### Films with (010) faces: ionisation energy, surface energy and minimum direct gap

The table below lists the ionisation energy, surface energy and minimum direct gap of 10 films with (010) faces, calculated with PBE in GPAW.

```
crystal          crystal structure    film  ionisation energy (eV)  surface energy (J/m²)  minimum direct gap (eV)
HfSn3O8(010)                  Cmmm  10.3 Å                     7.1                   1.14                     1.14
MgZn3O4(010)                    Cm   6.6 Å                     5.9                   0.99                     1.80
TaVO5(010)                  P2_1/m   3.7 Å                     6.9                   0.45                     1.92
ZnCd2Se2S(010)                  Cm   6.3 Å                     5.8                   0.33                     1.66
Ge5Te4S(010)                    Cm   6.2 Å                     5.0                   0.31                     0.70
Ti2SiTe6(010)                 C2/m   7.3 Å                     5.2                   0.30                     0.45
AlAgTeSe(010)                   Cc   8.8 Å                     5.4                   0.26                     1.67
TlAgSe(010)                   Pnma   4.7 Å                     3.9                   0.16                     0.95
Cs2CuAgO2(010)                C2/m   5.9 Å                     2.2                   0.15                     0.92
GeSnSb2Te5(010)                 Cm   6.2 Å                     4.5                   0.08                     0.73
```

Of all the crystals listed, HfSn3O8(010) comes out with the highest surface energy (1.14 J/m²), while GeSnSb2Te5(010) has the lowest (0.08 J/m²). In general, where the surface energy is higher, the ionisation energy is higher too, with some exceptions. Ge5Te4S(010) and AlAgTeSe(010) go against this: Ge5Te4S(010) has a surface energy of 0.31 J/m² and AlAgTeSe(010) one of 0.26 J/m², but the ionisation energy is 5.0 eV for Ge5Te4S(010) and 5.4 eV for AlAgTeSe(010), so that of Ge5Te4S(010) is lower. Splitting the table helps here: 4 crystals contain oxygen, with a mean surface energy of 0.68 J/m², against 0.24 J/m² for the others.